In this example we consider 6 point defects in crystals that contain carbon. For each of them the defect formation energy, gap between filled and empty levels and outward shift of the neighbours were calculated at the r2SCAN level using VASP, and the results are collected in the following table.

| crystal | crystal structure | defect | defect formation energy (eV) | gap between filled and empty levels (eV) | mean outward shift of neighbours (Å) |
|---|---|---|---|---|---|
| SiC | wurtzite | Si vacancy, cell of 35 atoms | 7.2 | 0.000 | 0.18 |
| Y6AlGaC2 | Fm-3m | Y vacancy, cell of 29 atoms | 4.0 | 0.000 | 0.14 |
| Y3C2I | P-3m1 | C vacancy, cell of 23 atoms | 1.8 | 0.000 | 0.10 |
| Si5SnC6 | P3m1 | C vacancy (site 2 of 6), cell of 47 atoms | 4.6 | 0.449 | 0.08 |
| Na2PtC2 | P-3m1 | Pt vacancy, cell of 29 atoms | 1.8 | 0.647 | 0.00 |
| TiSiC2 | P3m1 | C-on-Si antisite (site 1 of 2), cell of 32 atoms | 5.0 | 1.163 | -0.18 |

Broadly speaking, the gap between filled and empty levels decreases as the outward shift of the neighbours increases in this set, so that a larger outward shift of the neighbours generally means a smaller gap between filled and empty levels. The defects considered here are neutral, and their energies refer to atoms exchanged with the pure elements.